This section reports calculated maximum gap near the Fermi level and maximum atomic spin moment for 9 point defects in crystals that contain oxygen. All values come from MS2 calculations carried out in VASP 6.6.1. Each structure had already been relaxed with PBE, and these calculations were performed on the resulting geometries.

```
crystal	crystal structure	defect	max. gap near the Fermi level (eV)	max. spin moment of an atom (μB)
LiIO3	P6_3	F interstitial, cell of 31 atoms	3.343	0.095
YTaO4	P2/c	Hf-doped, cell of 24 atoms	3.988	0.253
CsNaH2O2	Pm	Na vacancy, cell of 47 atoms	2.874	0.295
MgHf2ZnO6	R3	Mg vacancy, cell of 39 atoms	3.869	0.359
CaMoO4	I4_1/a	12.5% N	1.734	0.501
MgO2	Pa-3	12.5% Cl	2.258	0.567
HfGeO4	Cmmm	Ge vacancy, cell of 23 atoms	2.242	0.875
Co3O4	Fd-3m	N interstitial, cell of 29 atoms	0.580	2.622
LaCr2BO6	R32	Cr-on-La antisite, cell of 40 atoms	1.807	2.694
```

The largest maximum gap near the Fermi level in the table belongs to Hf-doped YTaO4 (3.988 eV). The smallest maximum gap near the Fermi level belongs to the N interstitial in Co3O4 (0.580 eV). The maximum gap near the Fermi level and the maximum atomic spin moment broadly move in opposite directions: entries whose maximum gap near the Fermi level is larger mostly have a maximum atomic spin moment that is smaller. An exception is the Ge vacancy in HfGeO4 compared with CaMoO4 with 12.5% N: although the maximum gap near the Fermi level of the Ge vacancy in HfGeO4 is larger (2.242 eV against 1.734 eV), its maximum atomic spin moment is larger (0.875 μB against 0.501 μB).